Crystals that contain cadmium and their calculated density and elastic constant C44

Calculations with Stillinger-Weber in LAMMPS 22 Jul 2025 supply the density and elastic constant C44 of 9 crystals that contain cadmium, and these values make up the table below.

| crystal | structure | density (g/cm³) | C44 (GPa) |
|---|---|---|---|
| Zn6Cd2Se3S5 | P3m1 | 4.779 | 29.90 |
| Cd6Se5S | R3 | 5.605 | 30.34 |
| Zn3CdS4 | P3m1 | 4.325 | 26.00 |
| ZnCdSeS | R3m | 5.033 | 34.42 |
| Cd4HgSe5 | I-4 | 6.248 | 32.96 |
| Cd4TeSeS2 | P3m1 | 5.414 | 29.03 |
| ZnCd2HgS4 | P-4m2 | 5.462 | 32.96 |
| Cd4Te2SeS | R3m | 5.658 | 23.66 |
| CdHg4Te5 | I-4m2 | 7.639 | 18.58 |

- Of the crystals in the table, ZnCdSeS has the highest elastic constant C44, at 34.42 GPa, and CdHg4Te5 the lowest, at 18.58 GPa.
- No consistent connection between the elastic constant C44 and the density can be discerned in these data.
- The mean elastic constant C44 is 23.76 GPa among the 3 crystals that contain tellurium and 31.10 GPa among the rest.